Computed density, mean nearest-neighbour distance and formation energy of selected crystals that contain zirconium

Here we collect calculated density, mean nearest-neighbour distance and formation energy for 14 crystals that contain zirconium. The calculations used MACE-MPA-0 and were run in MACE. No calculation was needed for the mean atomic mass, since it follows from the formula.

```
crystal     structure  density (g/cm³)  mean nearest-neighbour distance (Å)  mean atomic mass (u)  formation energy (eV/atom)
ZrV2H4         I4_1/a            5.523                               1.8351                  28.2                       -0.42
ZrHf2SiO8       I-42m            7.696                               1.8946                  50.4                       -3.44
ZrHfO4           Pban            8.001                               2.0582                  55.6                       -3.59
PbZrO3           Amm2            7.539                               2.1210                  69.3                       -2.59
Zr2AlN3        I4/mmm            6.125                               2.1231                  41.9                       -1.39
ZrMo3N4          P2/m            8.463                               2.1920                  54.4                       -0.56
Zr4HfVN6           Pm            8.060                               2.2208                  56.5                       -1.61
Zr2Ti2MoC5        R3m            6.305                               2.2262                  43.4                       -0.65
ZrO             P-62m            6.774                               2.2795                  53.6                       -2.46
ZrNbC2           R-3m            7.086                               2.2850                  52.0                       -0.75
ZrHf2C3         P-3m1           10.474                               2.3314                  80.7                       -0.98
Zr2NiPtSi2     P2_1/m            8.578                               2.5159                  82.1                       -1.04
ZrRu2Mo        P4/mmm            9.801                               2.7438                  97.3                       -0.12
ZrTi             C2/m            5.691                               2.9613                  69.5                        0.05
```

Of all the crystals listed, ZrHf2C3 has the highest density, at 10.474 g/cm³. The lowest value belongs to ZrV2H4, at 5.523 g/cm³. The mean atomic mass and the density tend to go together in this table: a higher mean atomic mass usually comes with a higher density.

ZrTi and ZrHf2SiO8 go against this trend. ZrTi has the higher mean atomic mass of the two (69.5 u against 50.4 u), yet its density (5.691 g/cm³) is lower than that of ZrHf2SiO8 (7.696 g/cm³). Even though its atoms are heavier, ZrTi ends up less dense than ZrHf2SiO8. The reason is that each atom in ZrTi takes up more room, 20.294 Å³ compared with 10.866 Å³. Of the crystals in the table, 4 contain hafnium. Their mean density is 8.558 g/cm³, while the others average 7.188 g/cm³.